**Density of states near the Fermi level, change in volume per atom and distance to the site's neighbours of point defects in crystals that contain carbon**

Using tblite 0.8.0 with GFN1-xTB, the density of states near the Fermi level, change in volume per atom and distance to the site's neighbours were calculated for 7 point defects in crystals that contain carbon, and the results are collected in the table below.

| crystal | crystal structure | defect | DOS within 0.4 eV of the Fermi level (states/eV per atom) | change in volume (%) | mean distance to neighbours (Å) |
|---|---|---|---|---|---|
| Ge7C | P-43m | As-doped, cell of 32 atoms | 0.135 | 3.25 | 2.612 |
| SiGe6C | P3m1 | Ga-doped, cell of 32 atoms | 0.194 | 0.80 | 2.485 |
| Si4GeC | P3m1 | As-doped, −2% biaxial strain in the (0001) plane, cell of 24 atoms | 0.227 | −0.47 | 2.364 |
| Si3Ge2C | Imm2 | 16.7% Ga, +1.6% biaxial strain in the (001) plane | 0.245 | 2.90 | 2.357 |
| Si4GeSnC4 | P3m1 | P-doped, cell of 30 atoms | 0.116 | 3.39 | 2.281 |
| NbSi3C4 | P3m1 | Ga-doped, cell of 32 atoms | 0.310 | −0.35 | 2.090 |
| SiC | Pmm2 | H-doped, +2.4% biaxial strain in the (010) plane, cell of 32 atoms | 0.277 | −1.32 | 2.049 |

As a rough trend, the change in volume per atom is smaller for crystals whose density of states near the Fermi level is higher. Si3Ge2C with 16.7% Ga and Ga-doped SiGe6C go against this tendency. Si3Ge2C with 16.7% Ga has the higher density of states near the Fermi level of the two (0.245 states/eV per atom against 0.194 states/eV per atom), but its change in volume per atom (2.90 %) is larger than that of Ga-doped SiGe6C (0.80 %). The highest density of states near the Fermi level is found for Ga-doped NbSi3C4 and the lowest for P-doped Si4GeSnC4, with values of 0.310 states/eV per atom and 0.116 states/eV per atom.